For 8 iron-doped crystals, the table gives the maximum atomic spin moment and gap between filled and empty levels, as calculated with HSE06 in the unnamed plane-wave code. Structural relaxation was done separately, with PBEsol.

<table>
<tr><th>crystal</th><th>crystal structure</th><th>defect</th><th>max. spin moment of an atom (μB)</th><th>gap between filled and empty levels (eV)</th></tr>
<tr><td>BaSrTi2O6</td><td>Pmm2</td><td>Fe-doped, cell of 40 atoms</td><td>1.763</td><td>2.402</td></tr>
<tr><td>SnS2</td><td>I4_1/amd</td><td>Fe-doped, cell of 24 atoms</td><td>2.356</td><td>1.334</td></tr>
<tr><td>HfSiO4</td><td>P2_1</td><td>Fe-doped, cell of 24 atoms</td><td>3.024</td><td>2.764</td></tr>
<tr><td>La2Ti2O7</td><td>Cmc2_1</td><td>Fe-doped, cell of 44 atoms</td><td>3.151</td><td>2.276</td></tr>
<tr><td>CoF2</td><td>P4_2/mnm</td><td>Fe-doped, −1.6% biaxial strain in the (001) plane, cell of 24 atoms</td><td>3.422</td><td>3.112</td></tr>
<tr><td>ScAl2N3</td><td>P6_3mc</td><td>Fe-doped, cell of 36 atoms</td><td>3.624</td><td>2.904</td></tr>
<tr><td>AlGaIn2N4</td><td>P2_1</td><td>Fe-doped, cell of 32 atoms</td><td>3.727</td><td>1.917</td></tr>
<tr><td>MgMn4O6</td><td>P-1</td><td>Fe-doped, cell of 33 atoms</td><td>3.893</td><td>1.639</td></tr>
</table>

The gap between filled and empty levels is largest for Fe-doped CoF2 (3.112 eV) and smallest for Fe-doped SnS2 (1.334 eV). In this table, maximum atomic spin moment and gap between filled and empty levels show no clear relation.